**Data on minimum direct gap, surface energy and mean nearest-neighbour distance for films with (11-20) faces**

Calculations with r2SCAN in the unnamed plane-wave code supplied the minimum direct gap, surface energy and mean nearest-neighbour distance shown here for 16 films with (11-20) faces.

```
crystal,crystal structure,film,minimum direct gap (eV),surface energy (J/m²),mean nearest-neighbour distance (Å)
BP(11-20),wurtzite,7.9 Å,1.9,1.750,1.9087
Y2ScAlO6(11-20),P-6m2,3.5 Å,4.2,1.098,1.9468
MgO(11-20),wurtzite,16.5 Å,3.9,1.553,1.9488
NaAlO2(11-20),R-3m,8.6 Å,3.8,1.611,1.9573
InB3Sb2P2(11-20),R3m,7.4 Å,1.0,0.663,2.1111
Ga2BSbAs2(11-20),P3m1,3.9 Å,1.8,0.588,2.2322
ZnS(11-20),wurtzite,7.7 Å,3.3,0.493,2.2691
Al3As2P(11-20),P3m1,8.0 Å,1.8,0.888,2.3811
GaIn2P3(11-20),P3m1,8.1 Å,1.8,0.699,2.4322
Al2GaIn2As5(11-20),R3m,4.1 Å,2.2,0.537,2.4516
GaIn4P5(11-20),R3m,8.2 Å,1.7,0.694,2.4718
Ga2SbAs(11-20),R3m,10.4 Å,0.8,0.564,2.4924
ZnInAsTe(11-20),R3m,8.6 Å,1.4,0.446,2.5226
GaSb(11-20),wurtzite,10.7 Å,1.3,0.490,2.6340
ScInSe2(11-20),R3m,5.7 Å,1.3,0.553,2.6400
CsCd4As3(11-20),R-3m,4.5 Å,1.4,0.361,2.7308
```

As a rule, though not always, the entries with a larger minimum direct gap show a smaller mean nearest-neighbour distance. Consider Al2GaIn2As5(11-20) and InB3Sb2P2(11-20). Although the minimum direct gap of Al2GaIn2As5(11-20) is larger (2.2 eV against 1.0 eV), its mean nearest-neighbour distance is larger: 2.4516 Å against 2.1111 Å. Among all entries, Y2ScAlO6(11-20) shows the largest minimum direct gap (4.2 eV) and Ga2SbAs(11-20) the smallest (0.8 eV).